Here are the calculated maximum zone-centre phonon frequency without LO shift, lattice parameter a, formation energy and minimum optical phonon frequency of 11 crystals of space group F-43m that contain hydrogen. Method: PET-OMat-S, run in UPET.

| crystal | max. phonon at Γ, no LO shift (cm⁻¹) | a (Å) | formation energy (eV/atom) | min. optical phonon at Γ (cm⁻¹) |
|---|---|---|---|---|
| SrLiTiH6 | 1531.32 | 7.69 | -0.2208 | 151 |
| BaLiTiH6 | 1388.82 | 7.95 | -0.2157 | 146 |
| SrTiCuH6 | 1424.94 | 7.50 | -0.0636 | 134 |
| BaGaCuH6 | 1028.56 | 7.54 | -0.0752 | 122 |
| BaInCuH6 | 985.41 | 7.79 | -0.0467 | 122 |
| BaTiCuH6 | 1277.44 | 7.71 | -0.0357 | 120 |
| BaAlCuH6 | 1269.01 | 7.54 | -0.1497 | 104 |
| TiCuPbH6 | 1421.41 | 7.36 | 0.2263 | 91 |
| LiTiPbH6 | 1562.09 | 7.49 | 0.0815 | -273 |
| CaTiCuH6 | 1573.54 | 7.34 | -0.0579 | -281 |
| CaLiTiH6 | 1615.67 | 7.48 | -0.1973 | -423 |

BaLiTiH6 has the largest lattice parameter a, at 7.95 Å. CaTiCuH6 has the smallest lattice parameter a, at 7.34 Å. In most cases, the crystal with the higher minimum optical phonon frequency also has the larger lattice parameter a.

The trend fails for SrTiCuH6 and BaTiCuH6. SrTiCuH6 has the higher minimum optical phonon frequency of the two, 134 cm⁻¹ against 120 cm⁻¹. Still, its lattice parameter a is smaller, at 7.50 Å against 7.71 Å. SrLiTiH6 and BaInCuH6 are also an exception. SrLiTiH6 has the higher minimum optical phonon frequency (151 cm⁻¹ against 122 cm⁻¹), but its lattice parameter a is smaller: 7.69 Å against 7.79 Å. For the 5 crystals that contain barium, the lattice parameter a averages 7.71 Å. The remaining crystals average 7.48 Å. A minus sign in the frequency column marks an imaginary frequency. Such a frequency means that this form of the structure is not stable.